**Calculated density of states near the Fermi level and mean nearest-neighbour distance of crystals of space group P-6m2**

This table gives calculated density of states near the Fermi level and mean nearest-neighbour distance for 11 crystals of space group P-6m2. The calculations used PBE and were run in GPAW.

| crystal | DOS within 0.2 eV of the Fermi level (states/eV per atom) | mean nearest-neighbour distance (Å) |
|---|---|---|
| Al6CoRh | 0.210 | 2.478 |
| Be3AlBi2P | 0.244 | 2.392 |
| Y2CuSnS6 | 0.372 | 2.484 |
| BaLaZn2Ge2 | 0.441 | 2.812 |
| Cr2CN | 0.488 | 2.024 |
| V2CuAuSe4 | 0.523 | 2.425 |
| YSbTe4 | 0.534 | 3.090 |
| In6CS | 0.570 | 2.519 |
| Mn3Cr3Bi2 | 0.874 | 2.491 |
| MnCoRh6 | 1.412 | 2.654 |
| AlCo4Si | 1.546 | 2.339 |

Of the crystals listed, AlCo4Si has the highest density of states near the Fermi level, at 1.546 states/eV per atom, and Al6CoRh has the lowest, at 0.210 states/eV per atom. A trend linking the density of states near the Fermi level to the mean nearest-neighbour distance cannot be discerned among these values. Averaged over the 3 crystals that contain cobalt, the density of states near the Fermi level is 1.056 states/eV per atom. The remaining crystals give a mean of 0.506 states/eV per atom.